### A comparison of elastic constant C11, bulk modulus and elastic constant C13 in crystals of space group R-3m that contain germanium

This table reports calculated elastic constant C11, bulk modulus and elastic constant C13 for 10 crystals of space group R-3m that contain germanium. All values come from MACE-MPA-0 calculations performed in MACE.

```
crystal    C11 (GPa)  bulk modulus (GPa)  C13 (GPa)
Hf3Ge3N8         391               210.6      114.7
SiGe5N8          446               206.1       72.1
Ge3Sn3N8         321               180.3      104.7
TiTaGe2          223               142.6      122.2
TaVGe2           220               135.1      114.7
Si4Ge            155                82.0       40.1
Ge3Sn3As8         71                53.1       42.1
GeSn              64                48.3       38.2
Al4Ge             76                47.9       33.1
GeSn4             50                36.0       27.2
```

On the whole, a higher bulk modulus is accompanied by a higher elastic constant C13. An exception is SiGe5N8. Its bulk modulus (206.1 GPa) is higher than that of TaVGe2 (135.1 GPa), yet its elastic constant C13, 72.1 GPa, is lower than the 114.7 GPa of TaVGe2. The elastic constant C13 ranges from 27.2 GPa for GeSn4 to 122.2 GPa for TiTaGe2. The 3 crystals that contain nitrogen have a mean elastic constant C13 of 97.2 GPa, compared with 59.7 GPa for the remaining ones.